Calculated lattice parameter a and lattice thermal conductivity at 300 K for crystals with the antifluorite structure

For 10 crystals with the antifluorite structure, I give the lattice parameter a and lattice thermal conductivity at 300 K below. These are calculated values, obtained with PET-OMat-S as implemented in UPET 0.3.1. I took the mean atomic mass from the formula, not from the calculations.

```json
[
  {"crystal": "Li2Se", "a (Å)": 5.9991, "lattice thermal conductivity at 300 K (W/(m K))": 9, "mean atomic mass (u)": 31},
  {"crystal": "Li2S", "a (Å)": 5.6973, "lattice thermal conductivity at 300 K (W/(m K))": 11, "mean atomic mass (u)": 15},
  {"crystal": "Na2S", "a (Å)": 6.5680, "lattice thermal conductivity at 300 K (W/(m K))": 5, "mean atomic mass (u)": 26},
  {"crystal": "Na2Se", "a (Å)": 6.8552, "lattice thermal conductivity at 300 K (W/(m K))": 3, "mean atomic mass (u)": 42},
  {"crystal": "Na2O", "a (Å)": 5.5893, "lattice thermal conductivity at 300 K (W/(m K))": 7, "mean atomic mass (u)": 21},
  {"crystal": "Na2Te", "a (Å)": 7.3353, "lattice thermal conductivity at 300 K (W/(m K))": 3, "mean atomic mass (u)": 58},
  {"crystal": "Rb2S", "a (Å)": 7.8361, "lattice thermal conductivity at 300 K (W/(m K))": 2, "mean atomic mass (u)": 68},
  {"crystal": "K2S", "a (Å)": 7.4700, "lattice thermal conductivity at 300 K (W/(m K))": 3, "mean atomic mass (u)": 37},
  {"crystal": "Li2Te", "a (Å)": 6.5113, "lattice thermal conductivity at 300 K (W/(m K))": 7, "mean atomic mass (u)": 47},
  {"crystal": "Be2C", "a (Å)": 4.3328, "lattice thermal conductivity at 300 K (W/(m K))": 107, "mean atomic mass (u)": 10}
]
```

- For lattice thermal conductivity at 300 K, the range runs from 2 W/(m K) for Rb2S up to 107 W/(m K) for Be2C.
- On the whole, a higher lattice thermal conductivity at 300 K mostly comes with a smaller lattice parameter a here.
- I note an exception in Li2Se and Na2O. The lattice thermal conductivity at 300 K is 9 W/(m K) for Li2Se and 7 W/(m K) for Na2O, and the lattice parameter a is 5.9991 Å and 5.5893 Å, so the lattice parameter a of Li2Se is larger.
- Down the group, the lattice thermal conductivity at 300 K drops step by step: Li2S 11 W/(m K), Li2Se 9 W/(m K), Li2Te 7 W/(m K).